### Crystals that contain cadmium: minimum direct gaps

For 19 crystals that contain cadmium, the minimum direct gaps were calculated with r2SCAN in GPAW. The results are listed in the table below. The mean atomic mass follows from the formula of each crystal and therefore does not depend on the calculations.

<table>
<tr><th>crystal</th><th>structure</th><th>minimum direct gap (eV)</th><th>mean atomic mass (u)</th></tr>
<tr><td>HgCdSe2</td><td>P-4m2</td><td>0.197</td><td>118</td></tr>
<tr><td>MgCd2Hg3Te6</td><td>P3m1</td><td>0.345</td><td>135</td></tr>
<tr><td>ZnCdHgSe3</td><td>P3m1</td><td>0.426</td><td>103</td></tr>
<tr><td>Ba2CdN2</td><td>I4/mmm</td><td>0.648</td><td>83</td></tr>
<tr><td>MgZnCdHg3Te6</td><td>P1</td><td>0.652</td><td>131</td></tr>
<tr><td>Zn3Cd3TeS5</td><td>P3m1</td><td>0.671</td><td>68</td></tr>
<tr><td>Cd4Te3Se</td><td>Cm</td><td>0.918</td><td>114</td></tr>
<tr><td>ZnCd5Se3S3</td><td>P3m1</td><td>1.143</td><td>80</td></tr>
<tr><td>ZnCd2Te3</td><td>Imm2</td><td>1.306</td><td>112</td></tr>
<tr><td>Zn2Cd2Se3S</td><td>Pm</td><td>1.427</td><td>78</td></tr>
<tr><td>Mg2BeCd2HgSe6</td><td>Pm</td><td>1.574</td><td>80</td></tr>
<tr><td>Li4CdP2</td><td>R-3m</td><td>1.726</td><td>29</td></tr>
<tr><td>Ca2CdGeO5</td><td>Pmm2</td><td>2.212</td><td>38</td></tr>
<tr><td>YNbCd2O6</td><td>Cc</td><td>3.228</td><td>50</td></tr>
<tr><td>ZnCdW2O8</td><td>P2</td><td>3.379</td><td>56</td></tr>
<tr><td>NaCdCl3</td><td>cubic perovskite</td><td>3.452</td><td>48</td></tr>
<tr><td>Tl2CdCl4</td><td>I4/mmm</td><td>3.528</td><td>95</td></tr>
<tr><td>Cs2MgCdBr6</td><td>P-3m1</td><td>3.934</td><td>88</td></tr>
<tr><td>K6ZnCdH10</td><td>I-42m</td><td>4.112</td><td>23</td></tr>
</table>

The minimum direct gap is largest for K6ZnCdH10 (4.112 eV) and smallest for HgCdSe2 (0.197 eV). With some exceptions, the crystals with higher mean atomic masses are those with smaller minimum direct gaps. Tl2CdCl4 and Zn3Cd3TeS5 run against this tendency. Although the mean atomic mass of Tl2CdCl4 is higher, 95 u as against 68 u, its minimum direct gap (3.528 eV) is larger than that of Zn3Cd3TeS5 (0.671 eV). The mean minimum direct gap is 0.639 eV for the 5 crystals that contain mercury and 2.263 eV for all others.